Computed electron affinity, ionisation energy and minimum direct gap of selected films with (11-20) faces that contain carbon

For each of 7 films with (11-20) faces that contain carbon, the table lists the electron affinity, ionisation energy and minimum direct gap. These are computed values, obtained with PBE0@PBE as implemented in GPAW. The calculations used structures that had first been relaxed with PBE.

| crystal | crystal structure | film | electron affinity (eV) | ionisation energy (eV) | minimum direct gap (eV) |
|---|---|---|---|---|---|
| Al2CS(11-20) | R3m | 8.6 Å | 3.4 | 5.5 | 2.315 |
| ZrCdSeC(11-20) | P3m1 | 4.0 Å | 2.1 | 5.0 | 2.864 |
| TaGaC2(11-20) | R3m | 6.9 Å | 2.9 | 5.0 | 2.138 |
| SiSnC2(11-20) | P6_3mc | 8.4 Å | 4.1 | 5.5 | 1.480 |
| LiBC(11-20) | P6_3/mmc | 8.2 Å | 2.8 | 5.2 | 2.485 |
| SiC(11-20) | wurtzite | 4.6 Å, H-capped | 1.1 | 6.5 | 5.441 |
| SiC3(11-20) | R3m | 5.7 Å | 4.0 | 5.9 | 1.917 |

On the whole, a larger minimum direct gap goes together with a smaller electron affinity in this table. One exception is Al2CS(11-20). Its minimum direct gap is larger than that of TaGaC2(11-20) (2.315 eV against 2.138 eV), and still its electron affinity, at 3.4 eV, is larger than that of TaGaC2(11-20), at 2.9 eV.